# Calculated maximum shift of a host atom, defect formation energy and outward shift of the neighbours of point defects in crystals that contain niobium

We calculated the maximum shift of a host atom, defect formation energy and outward shift of the neighbours of 14 point defects in crystals that contain niobium using SevenNet-l3i5+D3(BJ) as implemented in SevenNet 0.13.0, and the results are collected in the following table.

```json
[
  {"crystal": "NbBO4", "crystal structure": "I4_1/amd", "defect": "Nb vacancy, cell of 35 atoms", "max. shift of a host atom (Å)": 0.108, "defect formation energy (eV)": 15.9, "mean outward shift of neighbours (Å)": 0.088},
  {"crystal": "NaLiNb2O6", "crystal structure": "R3", "defect": "Li-on-Nb antisite (site 2 of 2), cell of 40 atoms", "max. shift of a host atom (Å)": 0.169, "defect formation energy (eV)": 10.9, "mean outward shift of neighbours (Å)": -0.008},
  {"crystal": "ScNbPb2O6", "crystal structure": "Amm2", "defect": "Pb vacancy, cell of 29 atoms", "max. shift of a host atom (Å)": 0.499, "defect formation energy (eV)": 4.1, "mean outward shift of neighbours (Å)": 0.256},
  {"crystal": "Ba3Sr2Ta2Nb2O15", "crystal structure": "P3m1", "defect": "O vacancy (site 1 of 5), cell of 23 atoms", "max. shift of a host atom (Å)": 0.304, "defect formation energy (eV)": 5.5, "mean outward shift of neighbours (Å)": 0.209},
  {"crystal": "NbAlPb2O6", "crystal structure": "P4/mmm", "defect": "O vacancy (next to 1 Al and 1 Nb), cell of 29 atoms", "max. shift of a host atom (Å)": 0.179, "defect formation energy (eV)": 4.7, "mean outward shift of neighbours (Å)": 0.126},
  {"crystal": "KNbO3", "crystal structure": "Amm2", "defect": "O vacancy (5-fold site), cell of 29 atoms", "max. shift of a host atom (Å)": 0.168, "defect formation energy (eV)": 5.2, "mean outward shift of neighbours (Å)": 0.061},
  {"crystal": "K3Nb3B2O12", "crystal structure": "P-62m", "defect": "B vacancy, cell of 39 atoms", "max. shift of a host atom (Å)": 0.480, "defect formation energy (eV)": 10.6, "mean outward shift of neighbours (Å)": 0.245},
  {"crystal": "Ta3NbN4", "crystal structure": "Cmm2", "defect": "Nb-on-Ta antisite (site 1 of 2), cell of 32 atoms", "max. shift of a host atom (Å)": 0.023, "defect formation energy (eV)": 0.1, "mean outward shift of neighbours (Å)": 0.019},
  {"crystal": "YNbGe2O8", "crystal structure": "I-4", "defect": "Ge vacancy (site 2 of 2), cell of 23 atoms", "max. shift of a host atom (Å)": 0.407, "defect formation energy (eV)": 10.6, "mean outward shift of neighbours (Å)": 0.129},
  {"crystal": "NaLiTaNbO6", "crystal structure": "R3", "defect": "Nb vacancy, cell of 39 atoms", "max. shift of a host atom (Å)": 0.488, "defect formation energy (eV)": 16.5, "mean outward shift of neighbours (Å)": 0.148},
  {"crystal": "La3NbO7", "crystal structure": "Cmcm", "defect": "Nb vacancy, cell of 43 atoms", "max. shift of a host atom (Å)": 0.359, "defect formation energy (eV)": 16.1, "mean outward shift of neighbours (Å)": 0.263},
  {"crystal": "Ta3NbO10", "crystal structure": "P1", "defect": "O vacancy (site 1 of 10), cell of 27 atoms", "max. shift of a host atom (Å)": 0.109, "defect formation energy (eV)": 5.8, "mean outward shift of neighbours (Å)": 0.090},
  {"crystal": "K2TaNbO6", "crystal structure": "P4/mmm", "defect": "Ta vacancy, cell of 39 atoms", "max. shift of a host atom (Å)": 0.162, "defect formation energy (eV)": 17.7, "mean outward shift of neighbours (Å)": 0.099},
  {"crystal": "TaNb2N3", "crystal structure": "R32", "defect": "Nb vacancy, −1% biaxial strain in the (0001) plane, cell of 23 atoms", "max. shift of a host atom (Å)": 0.088, "defect formation energy (eV)": 3.8, "mean outward shift of neighbours (Å)": 0.074}
]
```

In general, a larger outward shift of the neighbours goes along with a larger maximum shift of a host atom in this set. Not all pairs follow the trend. For the Nb vacancy in NbBO4, the outward shift of the neighbours is larger than for the Li-on-Nb antisite in NaLiNb2O6 (0.088 Å against -0.008 Å), while the maximum shift of a host atom of the Nb vacancy in NbBO4 (0.108 Å) is smaller than that of the Li-on-Nb antisite in NaLiNb2O6 (0.169 Å). An additional exception appears for the Nb vacancy in La3NbO7 and the Nb vacancy in NaLiTaNbO6, where the larger outward shift of the neighbours belongs to the Nb vacancy in La3NbO7 (0.263 Å, as opposed to 0.148 Å) even though the maximum shift of a host atom of the Nb vacancy in La3NbO7 is smaller (0.359 Å compared with 0.488 Å). The largest maximum shift of a host atom in the table is found for the Pb vacancy in ScNbPb2O6, at 0.499 Å, and the smallest for the Nb-on-Ta antisite in Ta3NbN4, at 0.023 Å. Defect energies are for neutral defects and for atoms exchanged with the pure elements.